### Overview of point defects in crystals that contain germanium with calculated distance to the site's neighbours and change in volume per atom

The values in this table come from PET-OMat-S calculations in UPET and cover the distance to the site's neighbours and change in volume per atom of 15 point defects in crystals that contain germanium.

| crystal | crystal structure | defect | mean distance to neighbours (Å) | change in volume (%) |
|---|---|---|---|---|
| SiGe5Sn2 | I-4 | B-doped, cell of 32 atoms | 2.15 | -3.0 |
| Ge3Sn | P6_3mc | 25% Al | 2.56 | -2.6 |
| GeTe | R3m | 3.7% Fe | 2.94 | -0.9 |
| Ti4Si3Ge | Fmmm | Ga-doped, cell of 32 atoms | 2.77 | -0.5 |
| Ni4Si3Ge | R3 | 6.25% Fe | 2.60 | -0.5 |
| Si3Ge5Sn3C | P3m1 | P-doped, cell of 36 atoms | 2.47 | -0.4 |
| GeSn | Pmma | 12.5% In | 2.73 | -0.3 |
| Pd2SiGe | Pmc2_1 | Ga-doped, cell of 32 atoms | 2.71 | 0.3 |
| Pt2SiGe | Pmc2_1 | Ga-doped, cell of 32 atoms | 2.74 | 0.4 |
| Hf2SiGeO8 | I-4m2 | 3.12% N | 1.72 | 0.4 |
| Si2Ge7Sn | R3m | 25% Ga | 2.51 | 0.9 |
| SiGe3O8 | C2/m | Al-doped, cell of 48 atoms | 1.91 | 1.1 |
| Si5GeSnC5 | R3 | In-doped, cell of 24 atoms | 2.19 | 3.9 |
| Si7Ge | C2/m | 7.14% In | 2.58 | 3.9 |
| Ge4SeS3 | Cm | Ga-doped, cell of 32 atoms | 2.87 | 6.1 |

Sorting by distance to the site's neighbours leaves the change in volume per atom without a recognizable pattern. A close match in distance to the site's neighbours (2.15 Å for B-doped SiGe5Sn2, 2.19 Å for In-doped Si5GeSnC5) comes with a clear difference in change in volume per atom (-3.0 % for B-doped SiGe5Sn2, 3.9 % for In-doped Si5GeSnC5).